Calculated band gap and ionisation energy of 7 films that contain rhenium are collected in the table. All values were obtained with PBEsol in VASP.

| crystal | crystal structure | film | band gap (eV) | ionisation energy (eV) |
|---|---|---|---|---|
| RbReO4(001) | I4_1/a | 6.5 Å | 4.305 | 7.45 |
| CsReO4(001) | I4_1/amd | 11.0 Å | 4.063 | 7.43 |
| NaReO4(001) | I4_1/a | 11.5 Å | 3.445 | 8.01 |
| AgReO4(001) | I4_1/a | 11.3 Å | 1.758 | 7.06 |
| Ba2LiReO6(110) | Fm-3m | 8.6 Å | 1.570 | 5.61 |
| Sr2LiReO6(100) | I4/m | 11.0 Å | 0.688 | 5.61 |
| ReMoTe2S2(110) | Imm2 | 10.1 Å | 0.150 | 4.71 |

The ionisation energy spans from 4.71 eV for ReMoTe2S2(110) to 8.01 eV for NaReO4(001). A higher ionisation energy is, in most cases, accompanied by a larger band gap. NaReO4(001) departs from this trend. Its ionisation energy is higher than that of RbReO4(001) (8.01 eV against 7.45 eV), yet its band gap is smaller (3.445 eV against 4.305 eV).